Below are calculated values of density and volume per atom for 15 crystals that contain germanium. The calculations used PBE in VASP. The mean atomic mass is not a calculated result. It follows from the formula. With PBE, calculated volumes are usually a little above measured ones. This makes the densities a little too low.

<table>
<tr><th>crystal</th><th>structure</th><th>mean atomic mass (u)</th><th>density (g/cm³)</th><th>volume per atom (Å³)</th></tr>
<tr><td>MoGe</td><td>rock salt</td><td>84.3</td><td>9.1</td><td>15.4</td></tr>
<tr><td>TiMoGe4</td><td>P4/mmm</td><td>72.4</td><td>7.6</td><td>15.8</td></tr>
<tr><td>PdGe5</td><td>P6/mmm</td><td>78.3</td><td>6.4</td><td>20.2</td></tr>
<tr><td>GeSb3O2</td><td>P4mm</td><td>78.3</td><td>6.3</td><td>20.6</td></tr>
<tr><td>GaGeTe</td><td>P4/mmm</td><td>90.0</td><td>5.6</td><td>26.7</td></tr>
<tr><td>CuGe2F4</td><td>P-4m2</td><td>40.7</td><td>5.0</td><td>13.6</td></tr>
<tr><td>IrGeF6</td><td>Fm-3m</td><td>47.4</td><td>4.9</td><td>16.0</td></tr>
<tr><td>GeBr</td><td>rock salt</td><td>76.3</td><td>4.6</td><td>27.7</td></tr>
<tr><td>Ge2F3</td><td>Cmmm</td><td>40.5</td><td>4.4</td><td>15.4</td></tr>
<tr><td>Y2GeS4</td><td>R-3m</td><td>54.1</td><td>4.2</td><td>21.6</td></tr>
<tr><td>RbGeBr2</td><td>P-6m2</td><td>79.5</td><td>4.1</td><td>32.4</td></tr>
<tr><td>GeB4P</td><td>P6/mmm</td><td>24.5</td><td>4.0</td><td>10.1</td></tr>
<tr><td>Si6Ge</td><td>Im-3m</td><td>34.4</td><td>2.3</td><td>24.8</td></tr>
<tr><td>Na3GeBH2</td><td>P4/mmm</td><td>22.1</td><td>1.9</td><td>19.1</td></tr>
<tr><td>Li2GeN</td><td>I4/mmm</td><td>25.1</td><td>1.9</td><td>21.7</td></tr>
</table>

Crystals with a higher mean atomic mass mostly have a higher density as well. The tendency has exceptions. RbGeBr2 has a higher mean atomic mass than CuGe2F4, at 79.5 u against 40.7 u. Yet its density is lower, at 4.1 g/cm³ against 5.0 g/cm³. The volume per atom of RbGeBr2 is 32.4 Å³. For CuGe2F4 it is 13.6 Å³. This is why RbGeBr2 is the less dense of the two despite its heavier atoms. Density is mean atomic mass divided by volume per atom.